For 18 crystals of space group I4mm that contain oxygen, the density and mean nearest-neighbour distance were calculated with CHGNet 0.3.0 using the chgnet package, and the results are collected in the table below. The calculations do not produce the mean atomic mass, which is determined by the formula of each crystal.

```
crystal           mean atomic mass (u)  density (g/cm³)  mean nearest-neighbour distance (Å)
VMoO5                               32            3.109                                1.852
KLaCrO4                             42            5.033                                2.095
TiWO5                               45            4.170                                1.871
LaScZnO4                            45            5.756                                1.986
VWO5                                45            4.297                                1.856
SrVInO4                             45            5.564                                2.069
SrCrInO4                            45            5.853                                2.045
RbLaTiO4                            48            4.649                                2.208
Sr3HfTiO7                           50            5.864                                2.146
Sr3HfVO7                            50            5.922                                2.130
HfMoO5                              51            4.330                                1.881
ZrWO5                               51            4.201                                1.896
Sr3FeWO7                            51            6.006                                2.110
Sr3HfMoO7                           54            6.102                                2.183
Sr2ZrTi2SnPb2O12                    54            6.675                                2.114
WSnO5                               55            4.763                                1.887
HfWO5                               63            5.380                                1.889
HfTiPb2O6                           74            8.843                                2.061
```

RbLaTiO4 tops the table for mean nearest-neighbour distance with 2.208 Å, while VMoO5 comes last with 1.852 Å. Crystals with a larger mean nearest-neighbour distance generally have a higher density as well, although the trend is not without exceptions. The tendency does not hold for RbLaTiO4 and HfTiPb2O6. The mean nearest-neighbour distance is 2.208 Å for RbLaTiO4 and 2.061 Å for HfTiPb2O6, while the density is 4.649 g/cm³ and 8.843 g/cm³ respectively, so the density of RbLaTiO4 is lower.